## Results for crystals that contain tungsten: volume per atom and minimum direct gap

The following table gives the volume per atom and minimum direct gap of 18 crystals that contain tungsten, as calculated in the unnamed plane-wave code with r2SCAN+D3(BJ). No calculation was needed for the mean atomic mass, since it follows from the formula. Whether all of these crystals can be made is not something these calculations can tell. Some of them are known only on paper.

| crystal | structure | volume per atom (Å³) | minimum direct gap (eV) | mean atomic mass (u) |
|---|---|---|---|---|
| W2Te3Se | P-3m1 | 24.2 | 0.54 | 138.24 |
| WTeSe | R3m | 22.9 | 1.49 | 130.14 |
| WMoTe2Se2 | P3m1 | 22.9 | 1.19 | 115.49 |
| W2SeS3 | P3m1 | 18.6 | 1.15 | 90.47 |
| WMo3Se6S2 | Cm | 19.9 | 1.43 | 84.14 |
| WMoSe2S2 | P-6m2 | 19.2 | 0.65 | 83.64 |
| W2MoSeS5 | Cm | 18.4 | 1.62 | 78.10 |
| W2MoS6 | P3m1 | 17.9 | 1.60 | 72.89 |
| WSnS4 | P-6m2 | 20.1 | 1.30 | 71.80 |
| WMoS4 | P-6m2 | 17.9 | 1.59 | 68.01 |
| WMoS4 | P-3m1 | 17.9 | 1.57 | 68.01 |
| Cu2WP2Cl2 | Fmm2 | 21.8 | 1.00 | 63.40 |
| Cu2WS4 | P-42m | 21.4 | 1.90 | 62.74 |
| WMo3S8 | Imm2 | 17.9 | 1.65 | 60.68 |
| WMo3S8 | Pmm2 | 17.9 | 1.65 | 60.68 |
| WMoO4 | Cm | 11.3 | 1.59 | 57.30 |
| GaCuW2O8 | P2 | 10.6 | 0.71 | 52.41 |
| WSiO5 | I4mm | 14.6 | 2.12 | 41.70 |

The volume per atom ranges from 10.6 Å³ for GaCuW2O8 to 24.2 Å³ for W2Te3Se. The mean atomic mass and the volume per atom mostly move in the same direction. A crystal with a higher mean atomic mass usually also has a larger volume per atom. Comparing W2SeS3 with Cu2WP2Cl2 shows an exception. The mean atomic mass of W2SeS3 is higher (90.47 u against 63.40 u), while its volume per atom is smaller (18.6 Å³ against 21.8 Å³). Taking the 3 crystals that contain oxygen as one group, their mean volume per atom is 12.2 Å³. The remaining crystals have a mean of 19.9 Å³.